This page gathers maximum shift of a host atom and gap between filled and empty levels for 10 point defects in crystals that contain selenium. None of these numbers are measured. They come from PBEsol calculations run in the unnamed plane-wave code.

| crystal | crystal structure | defect | max. shift of a host atom (Å) | gap between filled and empty levels (eV) |
|---|---|---|---|---|
| Na4SeSO8 | F222 | O vacancy (4-fold site), cell of 27 atoms | 0.297 | 3.8 |
| Mg2SeS | R3m | O interstitial, cell of 33 atoms | 0.769 | 2.2 |
| ZnCd3SeS3 | Ima2 | S vacancy (site 2 of 2), cell of 31 atoms | 0.712 | 1.3 |
| BeCd3Se2S2 | Cmm2 | Be interstitial, cell of 33 atoms | 2.797 | 1.0 |
| Pb3TeSeS | P3m1 | Se-on-Pb antisite (next to 3 S and 3 Se), cell of 24 atoms | 0.156 | 0.5 |
| Bi3SbTe5Se | – | Te vacancy (site 5 of 5), sheet, cell of 19 atoms | 0.203 | 0.4 |
| Zn6Se5S | P3m1 | Zn vacancy (site 3 of 6), cell of 47 atoms | 0.102 | 0.0 |
| Sb4Te5Se | Cm | H interstitial, cell of 31 atoms | 0.253 | 0.0 |
| Sn2SeS | R-3m | Sn vacancy (next to 6 Se), cell of 31 atoms | 0.100 | 0.0 |
| Zn6TeSeS4 | P3m1 | Zn vacancy (site 3 of 6), cell of 35 atoms | 0.225 | 0.0 |

Among these crystals, the Be interstitial in BeCd3Se2S2 has the largest maximum shift of a host atom (2.797 Å) and the Sn vacancy in Sn2SeS the smallest (0.100 Å). If you compare pairs of crystals, the one with the larger maximum shift of a host atom mostly also has the larger gap between filled and empty levels. An example that breaks the pattern: the Be interstitial in BeCd3Se2S2 (maximum shift of a host atom 2.797 Å, gap between filled and empty levels 1.0 eV) and the O vacancy in Na4SeSO8 (maximum shift of a host atom 0.297 Å, gap between filled and empty levels 3.8 eV). Although the maximum shift of a host atom of the Be interstitial in BeCd3Se2S2 is larger, its gap between filled and empty levels is smaller.